### Crystals of space group Cmmm compared by lattice parameter c, density, lattice parameter b and volume per atom

The table lists lattice parameter c, density, lattice parameter b and volume per atom for 6 crystals of space group Cmmm, calculated with BLYP in VASP 6.6.1.

| crystal | c (Å) | density (g/cm³) | b (Å) | volume per atom (Å³) |
|---|---|---|---|---|
| HfGeO4 | 3.1066 | 7.5 | 6.77 | 11.633 |
| HfW2N | 3.1632 | 15.2 | 8.34 | 15.298 |
| ZrTa3C4 | 3.2385 | 11.8 | 9.17 | 12.036 |
| Zr3VC4 | 3.2887 | 6.2 | 9.25 | 12.482 |
| Zr3TaC4 | 3.3206 | 8.0 | 9.39 | 12.967 |
| Zr3NbC4 | 3.3245 | 6.6 | 9.40 | 12.999 |

The lattice parameter b ranges from 6.77 Å for HfGeO4 up to 9.40 Å for Zr3NbC4. Every crystal holds the same position whether the table is sorted by lattice parameter c or by lattice parameter b.